## Worked example on films that contain tungsten: surface energy and work function

We calculated the surface energy and work function for 9 films that contain tungsten with PBEsol in Quantum ESPRESSO. The results are given in the table.

| crystal | crystal structure | film | surface energy (J/m²) | work function (eV) |
|---|---|---|---|---|
| WMo3N2(100) | Imm2 | 6.3 Å | 2.376 | 4.1 |
| NbWMoSi6(100) | Fmm2 | 9.1 Å | 2.394 | 4.2 |
| W3Mo2Si10(001) | Fmmm | 11.3 Å | 2.417 | 4.3 |
| TiWN2(10-10) | P-3m1 | 7.3 Å | 2.426 | 4.4 |
| Ga5W2(100) | P4/mbm | 4.5 Å | 1.545 | 4.4 |
| HfFe2W(110) | P4/mmm | 6.4 Å | 2.387 | 4.4 |
| WP(11-20) | WC type | 4.8 Å | 2.461 | 4.5 |
| Ta2W2Mo3(110) | C2/m | 8.7 Å | 3.537 | 4.5 |
| WP2(010) | Cmc2_1 | 11.1 Å | 1.716 | 4.9 |

Reading down the column, we found the highest surface energy for Ta2W2Mo3(110) (3.537 J/m²) and the lowest surface energy for Ga5W2(100) (1.545 J/m²). The surface energy did not follow the work function in any clear way here. The 4 crystals that contain molybdenum had a mean surface energy of 2.681 J/m², against 2.107 J/m² for the rest.